**Reading a table of point defects in crystals that contain lead: outward shift of the neighbours, defect formation energy and maximum shift of a host atom**

The outward shift of the neighbours, defect formation energy and maximum shift of a host atom of 9 point defects in crystals that contain lead appear in the table that follows. They come from calculations with SevenNet-l3i5+D3(BJ), carried out in SevenNet 0.13.0.

```json
[
  {"crystal": "ZrTiPb2O6", "crystal structure": "Cm", "defect": "O vacancy (next to 1 Ti and 1 Zr), cell of 29 atoms", "mean outward shift of neighbours (Å)": 0.010, "defect formation energy (eV)": 5.2, "max. shift of a host atom (Å)": 0.683},
  {"crystal": "NbAlPb2O6", "crystal structure": "P4/mmm", "defect": "O vacancy (next to 2 Al), cell of 29 atoms", "mean outward shift of neighbours (Å)": 0.271, "defect formation energy (eV)": 4.3, "max. shift of a host atom (Å)": 0.278},
  {"crystal": "HfTiPb2O6", "crystal structure": "Amm2", "defect": "Hf-on-Pb antisite, cell of 30 atoms", "mean outward shift of neighbours (Å)": -0.311, "defect formation energy (eV)": -2.3, "max. shift of a host atom (Å)": 0.941},
  {"crystal": "GePbO4", "crystal structure": "Cmmm", "defect": "O vacancy (3-fold site), cell of 23 atoms", "mean outward shift of neighbours (Å)": 0.183, "defect formation energy (eV)": 1.9, "max. shift of a host atom (Å)": 0.193},
  {"crystal": "Cd2PbTe2Se", "crystal structure": "Cm", "defect": "Cd vacancy (site 4 of 4), cell of 35 atoms", "mean outward shift of neighbours (Å)": -0.201, "defect formation energy (eV)": 1.1, "max. shift of a host atom (Å)": 0.325},
  {"crystal": "ScNbPb2O6", "crystal structure": "Amm2", "defect": "Pb vacancy, cell of 29 atoms", "mean outward shift of neighbours (Å)": 0.256, "defect formation energy (eV)": 4.1, "max. shift of a host atom (Å)": 0.499},
  {"crystal": "Pb2I3Br", "crystal structure": "P3m1", "defect": "Br vacancy, cell of 23 atoms", "mean outward shift of neighbours (Å)": -0.052, "defect formation energy (eV)": 2.3, "max. shift of a host atom (Å)": 0.142},
  {"crystal": "ZrHfPb2O6", "crystal structure": "R3m", "defect": "Pb vacancy (site 1 of 2), cell of 29 atoms", "mean outward shift of neighbours (Å)": 0.205, "defect formation energy (eV)": 4.5, "max. shift of a host atom (Å)": 0.206},
  {"crystal": "BaPbF6", "crystal structure": "R-3m", "defect": "F vacancy, +1.6% biaxial strain in the (0001) plane, cell of 23 atoms", "mean outward shift of neighbours (Å)": -0.035, "defect formation energy (eV)": 2.5, "max. shift of a host atom (Å)": 0.372}
]
```

The outward shift of the neighbours and the defect formation energy broadly rise together: the crystals with a larger outward shift of the neighbours are, for the most part, those with a higher defect formation energy. This does not hold for every pair. Although the outward shift of the neighbours of the Pb vacancy in ScNbPb2O6 (0.256 Å) is larger than that of the O vacancy in ZrTiPb2O6 (0.010 Å), the defect formation energy of the Pb vacancy in ScNbPb2O6 is lower: 4.1 eV against 5.2 eV. Likewise, the O vacancy in GePbO4 has a larger outward shift of the neighbours than the F vacancy in BaPbF6 (0.183 Å and -0.035 Å respectively), while its defect formation energy is lower (1.9 eV and 2.5 eV). The highest defect formation energy in the table belongs to the O vacancy in ZrTiPb2O6, at 5.2 eV, and the lowest to the Hf-on-Pb antisite in HfTiPb2O6, at -2.3 eV.